### Computed maximum zone-centre phonon frequency without LO shift and longitudinal speed of sound of crystals that contain yttrium

Below are the maximum zone-centre phonon frequency without LO shift and longitudinal speed of sound of 17 crystals that contain yttrium. None of these numbers are measured. They come from PET-OMAD-S calculations done in UPET.

```
crystal     structure  max. phonon at Γ, no LO shift (cm⁻¹)  longitudinal speed of sound (km/s)
YB2C2          P4/mbm                                  1340                                 9.0
Y3Sc4N7            Cm                                   634                                 8.3
YScInN3          I4mm                                   582                                 7.0
YCo2Si2        I4/mmm                                   415                                 6.8
YAlGaN3          C2/m                                   788                                 6.6
YOF              R-3m                                   461                                 6.4
YInN2            C2/m                                   591                                 6.4
Y2O3            P-3m1                                   498                                 6.1
YIn5N6           P2/m                                   561                                 5.9
YTi2S4I        P4/mmm                                   383                                 5.1
YZn5           P6/mmm                                   249                                 4.7
YInCu2        Heusler                                   191                                 4.2
YAlAg2        Heusler                                   198                                 3.9
Y2GaSn2As        Amm2                                   189                                 3.9
LuYBiAs           R3m                                   168                                 3.4
YTlSe2           R-3m                                   198                                 3.3
YSn3       Cu3Au type                                   151                                 3.1
```

Looking at the longitudinal speed of sound, the range runs from 3.1 km/s for YSn3 up to 9.0 km/s for YB2C2. Crystals with a higher longitudinal speed of sound tend to have a higher maximum zone-centre phonon frequency without LO shift as well, though this is a tendency rather than a strict rule. YCo2Si2 and YIn5N6 are a case where the trend breaks. Although YCo2Si2 has the higher longitudinal speed of sound, at 6.8 km/s versus 5.9 km/s, its maximum zone-centre phonon frequency without LO shift is lower, at 415 cm⁻¹ versus 561 cm⁻¹.